For 16 crystals that contain sulfur, the Fermi velocity, density, mean nearest-neighbour distance and density of states near the Fermi level were computed with PBEsol using VASP 6.6.1, and the results are collected in the following table.

| crystal | structure | mean Fermi velocity (×10⁵ m/s) | density (g/cm³) | mean nearest-neighbour distance (Å) | DOS within 0.2 eV of the Fermi level (states/eV per atom) |
|---|---|---|---|---|---|
| KS | rock salt | 1.2 | 1.9 | 3.16 | 3.448 |
| KVSO | Pmm2 | 2.5 | 2.8 | 2.16 | 0.400 |
| ZrS | zinc blende | 3.4 | 4.5 | 2.46 | 1.070 |
| CuS | Cccm | 6.4 | 4.5 | 2.27 | 0.380 |
| TiAgS2 | P-3m1 | 3.4 | 5.5 | 2.51 | 0.622 |
| GaAgSO | P3m1 | 2.6 | 5.8 | 2.15 | 0.388 |
| InAgSO | P3m1 | 2.9 | 5.9 | 2.29 | 0.393 |
| CdSnTeS | P4/mmm | 7.3 | 6.3 | 2.85 | 0.181 |
| InAuS2 | P3m1 | 3.9 | 6.4 | 2.45 | 0.178 |
| BeHgS2 | P4/mmm | 6.8 | 6.6 | 2.57 | 0.249 |
| LuS | wurtzite | 2.0 | 6.9 | 2.55 | 1.497 |
| HgBiS2 | P3m1 | 3.3 | 7.2 | 2.58 | 0.540 |
| ZnPbTeS | P4/mmm | 5.6 | 7.2 | 2.85 | 0.339 |
| Nb2SnS | Imm2 | 3.4 | 7.8 | 2.56 | 0.420 |
| AuSbSeS | Amm2 | 8.1 | 8.4 | 2.64 | 0.241 |
| Nb2PbS | Imm2 | 2.7 | 9.3 | 2.58 | 0.718 |

An inverse relation between Fermi velocity and density of states near the Fermi level is observed: a higher Fermi velocity mostly goes with a lower density of states near the Fermi level. This does not hold for ZrS compared with KVSO. With a higher Fermi velocity, 3.4 ×10⁵ m/s versus 2.5 ×10⁵ m/s, ZrS nonetheless has a higher density of states near the Fermi level, 1.070 states/eV per atom versus 0.400 states/eV per atom.

It cannot be concluded from these calculations that all of the crystals can be prepared, and some of them exist only on paper.